This table collects calculated minimum direct gaps for 14 crystals that contain lead, obtained with r2SCAN+rVV10 as implemented in VASP. Geometries come from an earlier relaxation with PBEsol. Mean atomic masses were obtained from the formulas, not from the calculations.

| crystal | structure | minimum direct gap (eV) | mean atomic mass (u) |
|---|---|---|---|
| TaAlPb2O6 | P4/mmm | 1.84 | 71.83 |
| NbCoPb | half-Heusler | 1.46 | 119.68 |
| ZrTiPb2O6 | Pmm2 | 2.70 | 64.95 |
| BaZrHfPbO6 | Pmmm | 4.10 | 71.02 |
| BaZr2PbO6 | Pmm2 | 4.00 | 62.30 |
| SrZrSnPbO6 | P4/mmm | 3.00 | 60.07 |
| BaTiSnPbO6 | I-4 | 3.46 | 60.71 |
| Pb3Se2S | I4/mmm | 0.47 | 135.27 |
| Pb4Se3S | P4/mmm | 0.44 | 137.22 |
| HfSnPb2O6 | I4/m | 2.87 | 80.76 |
| Zr2TiPb3O9 | Pm | 3.16 | 66.39 |
| HgPb3Te4 | R3m | 0.93 | 166.57 |
| Ba3Nb4Pb3S16 | C2/m | 1.85 | 73.78 |
| SnPbTeS | R3m | 0.24 | 121.39 |

Across the table, minimum direct gap and mean atomic mass tend to move in opposite directions: where the minimum direct gap is larger, the mean atomic mass is mostly lower. This does not hold for BaZrHfPbO6 and SrZrSnPbO6. The minimum direct gap of BaZrHfPbO6 is larger (4.10 eV against 3.00 eV), while its mean atomic mass is higher (71.02 u against 60.07 u). HgPb3Te4 and SnPbTeS also depart from the tendency. The minimum direct gap of HgPb3Te4 is larger (0.93 eV versus 0.24 eV), but its mean atomic mass of 166.57 u is higher than the 121.39 u of SnPbTeS. Of all entries, BaZrHfPbO6 has the largest minimum direct gap (4.10 eV) and SnPbTeS the smallest (0.24 eV).